Effective hole mass and maximum zone-centre phonon frequency without LO shift of crystals that contain strontium

The effective hole mass and maximum zone-centre phonon frequency without LO shift of 9 crystals that contain strontium are tabulated below. I obtained them from calculations with r2SCAN, carried out in VASP.

| crystal | structure | hole mass (mₑ) | max. phonon at Γ, no LO shift (cm⁻¹) |
|---|---|---|---|
| SrAl2P2 | P6_3/mmc | 0.222 | 442.6 |
| SrAs2C | R-3m | 0.256 | 1151.7 |
| Sr3Si2Sb4 | C2/c | 0.323 | 433.7 |
| SrMg2AsP | P3m1 | 0.339 | 302.2 |
| Sr2CaTe3 | P-3m1 | 0.371 | 199.3 |
| Sr2CaSe3 | P-3m1 | 0.453 | 232.0 |
| Sr2CaO3 | P-3m1 | 0.884 | 477.9 |
| SrPbPBr | Pmm2 | 1.100 | 283.4 |
| Sr2ZrO4 | I4/mmm | 1.516 | 596.5 |

SrAs2C has the highest maximum zone-centre phonon frequency without LO shift in the table, at 1151.7 cm⁻¹, and Sr2CaTe3 the lowest maximum zone-centre phonon frequency without LO shift, at 199.3 cm⁻¹. Comparing maximum zone-centre phonon frequency without LO shift with effective hole mass across these crystals gives no recognisable trend.